### A table of films that contain nickel with their density of states near the Fermi level, work function and mean nearest-neighbour distance

For 10 films that contain nickel, the density of states near the Fermi level, work function and mean nearest-neighbour distance given below were calculated with PBEsol using the unnamed code.

```
crystal             crystal structure                     film  DOS within 0.2 eV of the Fermi level (states/eV per atom)  work function (eV)  mean nearest-neighbour distance (Å)
NiAs(010)                      Cmc2_1                   10.8 Å                                                      0.530                 4.9                               2.3143
Ni8Si2GeSn(010)                     –  10 Å, Sn at the surface                                                      0.631                 4.5                               2.3209
Nb2Al3Ni(10-10)              P6_3/mmc                    8.9 Å                                                      0.657                 4.1                               2.5530
ThInNi(10-10)                   P-62m                   12.5 Å                                                      0.734                 3.2                               2.7487
Fe2Ni(100)                       C2/m                    6.1 Å                                                      0.906                 5.0                               2.4310
Ti2InNi2(100)                P4_2/mnm                   10.3 Å                                                      1.014                 3.9                               2.4763
FeCo2Ni2Pt(001)                     –  10 Å, Fe at the surface                                                      1.029                 4.8                               2.4770
Sc5NiAg4(110)                  P4/mmm                    4.6 Å                                                      1.084                 3.4                               2.6661
MnCo2Ni2CuPt2(110)                  –   8 Å, Cu at the surface                                                      1.121                 5.1                               2.4604
AlGaNi4Re2(100)                  C2/m                   10.6 Å                                                      1.197                 4.9                               2.4301
```

Crystals with a larger mean nearest-neighbour distance mostly have a smaller work function. MnCo2Ni2CuPt2(110) and Ni8Si2GeSn(010) go against this tendency: MnCo2Ni2CuPt2(110) has the larger mean nearest-neighbour distance (2.4604 Å against 2.3209 Å), yet its work function, 5.1 eV, is larger than that of Ni8Si2GeSn(010), 4.5 eV. Among these crystals, ThInNi(10-10) has the smallest work function, 3.2 eV, while that of MnCo2Ni2CuPt2(110) is largest, 5.1 eV. Ti2InNi2(100) and MnCo2Ni2CuPt2(110) have nearly the same mean nearest-neighbour distance, 2.4763 Å and 2.4604 Å, but clearly different work functions, 3.9 eV and 5.1 eV.